Below are the elastic constant C44 and elastic constant C11 of 13 crystals that contain aluminium, all calculated with r2SCAN in the unnamed code. Calculations of this kind don't show whether all of these crystals can actually be made, and some of them exist only on paper.

| crystal | structure | C44 (GPa) | C11 (GPa) |
|---|---|---|---|
| TaAlCoNi | P4mm | 137.46 | 313.78 |
| Sc3AlN4 | P4/mmm | 192.30 | 453.69 |
| Al4GaIr5 | P4/mmm | 125.24 | 350.43 |
| Al2CoNi | Heusler | 144.96 | 278.32 |
| Al2SbAs | P3m1 | 29.72 | 116.19 |
| Ta2Al5Rh | P4/mmm | 95.24 | 236.62 |
| AlCuWMo | F-43m | 106.65 | 228.65 |
| AlW3 | Pm-3n | 129.00 | 541.02 |
| Nb3Al5 | P4/mmm | 106.79 | 190.80 |
| TiAlIrRu | P4mm | 124.32 | 359.84 |
| Ta3Al5 | P4/mmm | 111.35 | 213.60 |
| Al2HgTe4 | P-42m | 20.33 | 51.58 |
| Al4Ni3Ag | P4/mmm | 109.59 | 201.41 |

Of all the crystals here, Sc3AlN4 has the highest elastic constant C44 (192.30 GPa) and Al2HgTe4 the lowest (20.33 GPa). Crystals with a higher elastic constant C44 mostly have a higher elastic constant C11 as well, though not in every case. Al2CoNi doesn't follow this. Its elastic constant C44 is higher than that of TiAlIrRu (144.96 GPa against 124.32 GPa), yet its elastic constant C11, 278.32 GPa, is lower than the 359.84 GPa of TiAlIrRu.